## Crystals that contain tellurium: volume per atom and band gap

Calculated values (PBEsol+U, Quantum ESPRESSO) of the volume per atom and band gap are tabulated for 7 crystals that contain tellurium. The column of mean atomic mass was obtained from the formula alone.

```
crystal      structure  mean atomic mass (u)  volume per atom (Å³)  band gap (eV)
ZnHg3Te4          Amm2                   147                 33.08            0.0
Mg2ZnHgTe3S       Pmm2                    91                 29.36            0.5
FeRuTe4           P2/m                   111                 22.15            0.4
HgZnTe2           P3m1                   130                 31.41            0.0
BaTiTe3           P3m1                   114                 32.78            0.3
ZnCd3Te2S2        Cmm2                    90                 27.77            0.5
ZnCd3Te4         P-43m                   114                 32.72            0.8
```

Where the volume per atom is larger, the mean atomic mass is mostly higher too. BaTiTe3 and HgZnTe2 run against this. BaTiTe3 has the larger volume per atom (32.78 Å³ against 31.41 Å³), but its mean atomic mass, 114 u, is lower than the 130 u of HgZnTe2. ZnHg3Te4 (volume per atom 33.08 Å³, mean atomic mass 147 u) and ZnCd3Te4 (volume per atom 32.72 Å³, mean atomic mass 114 u) match in the one property but not in the other.